## Computed band gap and effective hole mass for crystals that contain oxygen

This table covers 7 crystals that contain oxygen. Its columns give the band gap and effective hole mass, computed with PBE using SIESTA. All structures had already been relaxed with PBEsol. The values here were calculated on those structures. Keep in mind that the mean atomic mass is not computed. It is fixed by the formula.

| crystal | structure | band gap (eV) | mean atomic mass (u) | hole mass (mₑ) |
|---|---|---|---|---|
| BaGeO3 | P6_3/mmc | 3.60 | 51.59 | 2.342 |
| SrZrAl2O6 | P4/mmm | 1.75 | 32.88 | 0.785 |
| La2YAlO6 | P3m1 | 2.75 | 48.97 | 3.810 |
| Sc2SO2 | P6_3/mmc | 1.98 | 30.79 | 0.898 |
| Ca2Hf4ZnSnO12 | Immm | 3.25 | 58.51 | 5.438 |
| BaZrCl2O2 | P4mm | 1.77 | 55.24 | 1.508 |
| LiAlO2 | P4_12_12 | 4.73 | 16.48 | 2.463 |

The band gap and the effective hole mass tend to move together. A larger band gap usually comes with a larger effective hole mass. There can be exceptions. Compare BaGeO3 with La2YAlO6. The band gap is 3.60 eV for BaGeO3 and 2.75 eV for La2YAlO6. The effective hole mass is 2.342 mₑ for BaGeO3 and 3.810 mₑ for La2YAlO6. So here the trend breaks, since the effective hole mass of BaGeO3 is smaller. In the table, Ca2Hf4ZnSnO12 has the largest effective hole mass. That value is 5.438 mₑ. At the other end sits SrZrAl2O6, with 0.785 mₑ.